### Volume per atom, density and density of states near the Fermi level for a set of crystals that contain nitrogen

In this table, 6 crystals that contain nitrogen appear with their volume per atom, density and density of states near the Fermi level. None of the numbers were measured. All were calculated with vdW-DF-C09 in SIESTA.

| crystal | volume per atom (Å³) | density (g/cm³) | DOS within 0.2 eV of the Fermi level (states/eV per atom) |
|---|---|---|---|
| GaBSbN (Pmm2) | 16.57 | 5.420 | 0.3 |
| AlBSbN (Pmm2) | 16.10 | 4.474 | 0.2 |
| ZrAlN2 (P-3m1) | 10.50 | 5.779 | 0.2 |
| MoN (NiAs type) | 10.01 | 9.123 | 0.8 |
| TiN (NiAs type) | 9.41 | 5.457 | 0.4 |
| HfV3N4 (Cmmm) | 9.41 | 8.545 | 0.7 |

The highest density in the table belongs to MoN, at 9.123 g/cm³, and the lowest to AlBSbN, at 4.474 g/cm³. Crystals with a higher density of states near the Fermi level mostly have a higher density as well, though the rule does not hold for every pair. One exception is GaBSbN: its density of states near the Fermi level is higher than that of ZrAlN2 (0.3 states/eV per atom against 0.2 states/eV per atom), yet its density is lower, at 5.420 g/cm³ against 5.779 g/cm³.